For 6 crystals with the zinc-blende structure, the density, band gap and volume per atom were calculated with LDA, using the unnamed code. The values are collected below. Band gaps calculated with LDA are usually smaller than measured ones.

| crystal | density (g/cm³) | band gap (eV) | volume per atom (Å³) |
|---|---|---|---|
| AlP | 2.4 | 1.42 | 20.05 |
| TiSi | 2.8 | 0.00 | 22.64 |
| AlAs | 3.8 | 1.32 | 22.29 |
| BAs | 5.4 | 1.11 | 13.25 |
| GaAs | 5.5 | 0.49 | 21.99 |
| InAs | 5.8 | 0.00 | 27.35 |

Crystals with a larger band gap mostly have a smaller volume per atom, though not in every case. AlP and BAs go the other way. Although the band gap of AlP is larger (1.42 eV versus 1.11 eV), its volume per atom of 20.05 Å³ is larger than the 13.25 Å³ found for BAs. Replacing one element by the next heavier one of its group changes the band gap in both directions: BAs 1.11 eV, AlAs 1.32 eV, GaAs 0.49 eV, InAs 0.00 eV.